# Data memo: band gaps of crystals that contain titanium

Calculations with PW91+U in VASP 6.6.1 gave the band gaps shown below for 7 crystals that contain titanium. Structures: relaxed in advance with PBEsol, not with the method used for these values. Mean atomic mass is derived from the formula, not from the calculations.

```
crystal,structure,band gap (eV),mean atomic mass (u)
Li4ZrTiSi2O10,P4mm,3.8,21
Ti3VO8,C2/m,1.2,27
KScTi2O6,Amm2,2.7,28
Sr2ZrTiO6,P4mm,3.0,41
La2TiCoO6,P4/mmm,0.0,48
CsTiSeO,Pmm2,0.1,69
TiTlSeO,Pmm2,0.0,87
```

Most crystals with a higher mean atomic mass show a smaller band gap. One exception is Sr2ZrTiO6 against Ti3VO8: Sr2ZrTiO6 has the higher mean atomic mass (41 u against 27 u), yet its band gap is larger (3.0 eV against 1.2 eV).